**Crystals that contain cobalt: net spin moment per atom and density from calculation**

Using PBE as implemented in VASP, we computed the net spin moment per atom and density of 12 crystals that contain cobalt, and the table shows them side by side. Mean atomic masses are fixed by the formula alone and are not outputs of the calculations.

```
crystal    structure  mean atomic mass (u)  net moment per atom (μB)  density (g/cm³)
Fe3CoPt4        C2/m                   126                       1.5            15.03
Fe2Co2Pt3       I4mm                   116                       1.5            14.47
Co3Ni3Sn2       Pmm2                    74                       0.5             9.42
CoNiCuSn      P2_1/m                    75                       0.3             9.24
Co3Ni2Cu       P-3m1                    60                       1.0             8.97
Fe9Co7         Pm-3m                    57                       2.3             8.26
Co3Cu2         P-3m1                    61                       1.0             7.93
MnFe2CoB2         Cm                    41                       0.9             7.74
CoNiO2          Pmmm                    37                       0.0             6.65
CaCo2As2      I4/mmm                    62                       0.3             6.17
Co2SO           R-3m                    41                       0.0             6.16
Cs3CoF6        Fm-3m                    57                       0.4             4.33
```

A higher density generally goes with a higher mean atomic mass here, although individual crystals may not follow it. The rule does not hold for every pair. Fe9Co7 has a higher density than CaCo2As2 (8.26 g/cm³ against 6.17 g/cm³), yet a lower mean atomic mass (57 u against 62 u).

Although its atoms are heavier, CaCo2As2 is less dense than Fe9Co7. Its volume per atom of 16.561 Å³, against 11.501 Å³ for Fe9Co7, accounts for this fully, since density is mean atomic mass over volume per atom. Of all the crystals listed, Fe3CoPt4 has the highest density (15.03 g/cm³) and Cs3CoF6 the lowest density (4.33 g/cm³).